### Computed band gaps of crystals that contain oxygen

For 20 crystals that contain oxygen, I calculated the band gaps with r2SCAN in Quantum ESPRESSO, and the results are in the table below. The crystal structures were relaxed with PBEsol before these calculations. Unlike the other columns, the mean atomic mass is simply worked out from the formula.

```
crystal             mean atomic mass (u)  band gap (eV)
MgZnO2 (P3m1)                       30.4           2.33
YTaO4 (P-4m2)                       55.6           2.44
Ba2TiNbO6 (P4/mmm)                  51.1           0.00
LiTaO3 (P4/mbm)                     47.2           2.55
SrHfO3 (P4/mbm)                     62.8           4.05
La5AlO9 (P3m1)                      57.7           2.99
HfTiO4 (P2_1)                       48.4           3.01
SiO2 (P6_3/mmc)                     20.0           5.92
TiO2 (Pbca)                         26.6           2.84
Zr2HfTiO8 (P-42m)                   44.7           3.94
Ba2ScNbO6 (Fm-3m)                   50.9           3.27
ZrTiO4 (Pc)                         33.8           3.45
LaOF (R-3m)                         58.0           4.88
SrZrO3 (I4/mcm)                     45.4           4.33
MgZnO2 (P-4m2)                      30.4           2.51
ZnO (zinc blende)                   40.7           1.16
Hf2TiNbO8 (Cmm2)                    52.1           0.00
MgZn2CdO4 (Amm2)                    41.4           1.14
YAgO2 (P6_3/mmc)                    57.2           2.98
NbAlO4 (P2/c)                       30.6           3.73
```

For these crystals, the band gap does not follow the mean atomic mass in any obvious way.